For 8 crystals of space group Pmn2_1 we calculated the band gap and shear modulus with PBE in the unnamed code. The values are set out in the following table.

| crystal | band gap (eV) | shear modulus (GPa) |
|---|---|---|
| MgAu2SiS4 | 1.77 | 7.46 |
| MgCu2SiS4 | 1.62 | 29.02 |
| MgAg2SiS4 | 1.58 | 17.46 |
| GaAlAs2 | 0.94 | 40.34 |
| FeTeS | 0.32 | 86.02 |
| Si2GeC | 0.00 | 84.19 |
| Ti2NiIrGe2 | 0.00 | 75.54 |
| OsBiP | 0.00 | 82.16 |

A larger band gap tends to go with a lower shear modulus, although not in every case. This does not hold for every pair. FeTeS has the larger band gap (0.32 eV against 0.00 eV for Ti2NiIrGe2), yet its shear modulus is higher: 86.02 GPa against 75.54 GPa. Going down the group, with only one element changing, the shear modulus falls at each step: MgCu2SiS4 29.02 GPa, MgAg2SiS4 17.46 GPa, MgAu2SiS4 7.46 GPa. The shear modulus ranges from 7.46 GPa for MgAu2SiS4 to 86.02 GPa for FeTeS. Averaged over the 3 crystals that contain magnesium, the shear modulus is 17.98 GPa. For the others the mean is 73.65 GPa.